Computed density of states near the Fermi level and work function of selected films that contain lanthanum

For 6 films that contain lanthanum, the density of states near the Fermi level and work function given below were obtained from LDA calculations performed in CP2K 2026.2. Before these calculations, all structures were relaxed with r2SCAN.

```
crystal	crystal structure	film	DOS within 0.2 eV of the Fermi level (states/eV per atom)	work function (eV)
La2InNi2(100)	P4/mbm	7.5 Å	0.734	2.841
LaNi2P2(100)	I4/mmm	4.0 Å	0.608	3.758
LaNiSi2(001)	Cmcm	8.2 Å	0.606	3.989
LaCo2Ge2(100)	I4/mmm	8.0 Å	0.712	4.164
LaC2(001)	I4/mmm	13.1 Å	0.322	4.276
La2SbTe3(100)	P4/nmm	4.4 Å	0.557	5.309
```

Across the table, work function and density of states near the Fermi level tend to run in opposite directions: crystals with a larger work function mostly have a lower density of states near the Fermi level. The tendency does not hold for LaCo2Ge2(100) relative to LaNi2P2(100): with 4.164 eV against 3.758 eV, LaCo2Ge2(100) has the larger work function, but its density of states near the Fermi level of 0.712 states/eV per atom is higher than that of LaNi2P2(100), 0.608 states/eV per atom. La2InNi2(100) has the highest density of states near the Fermi level in the table (0.734 states/eV per atom), and LaC2(001) the lowest density of states near the Fermi level (0.322 states/eV per atom).